Calculations with PBEsol in VASP give the band gap, effective electron mass, density and mean nearest-neighbour distance for the 8 crystals that contain iodine in the table below. Band gaps calculated with PBEsol are usually smaller than measured ones.

| crystal | structure | band gap (eV) | electron mass (mₑ) | density (g/cm³) | mean nearest-neighbour distance (Å) |
|---|---|---|---|---|---|
| Ca3CdI2N2 | Cmm2 | 0.5 | 0.4 | 3.8 | 2.4236 |
| In3IBr2 | P-6m2 | 0.7 | 0.2 | 4.9 | 3.2727 |
| SICl | R-3 | 1.3 | 2.0 | 3.0 | 2.5131 |
| LiCuIBr | P3m1 | 1.7 | 0.2 | 4.5 | 2.4994 |
| KTlPb2I6 | C2/m | 2.1 | 0.4 | 5.9 | 3.2415 |
| K4H3I | Pm-3m | 2.9 | 0.6 | 1.9 | 3.1683 |
| Cs3LiIBrCl2 | P4/mmm | 3.4 | 0.5 | 3.3 | 3.3624 |
| Li6IBrCl4 | Cmmm | 5.0 | 0.4 | 2.9 | 2.5007 |

As a rule of thumb, a higher density goes with a smaller effective electron mass in this table, with some exceptions. KTlPb2I6 and LiCuIBr go against this. Although KTlPb2I6 has the higher density of the two (5.9 g/cm³ and 4.5 g/cm³), its effective electron mass of 0.4 mₑ is larger than the 0.2 mₑ of LiCuIBr. The same kind of exception appears with Cs3LiIBrCl2 and Li6IBrCl4. Here Cs3LiIBrCl2 is the one with the higher density, 3.3 g/cm³ as opposed to 2.9 g/cm³, yet the effective electron mass of Cs3LiIBrCl2, 0.5 mₑ, is larger than the 0.4 mₑ found for Li6IBrCl4. Splitting the table in two, we find a mean density of 3.1 g/cm³ for the 3 crystals that contain chlorine and of 4.2 g/cm³ for the rest. Of all the crystals in the table, KTlPb2I6 has the highest density, 5.9 g/cm³, and K4H3I the lowest, 1.9 g/cm³.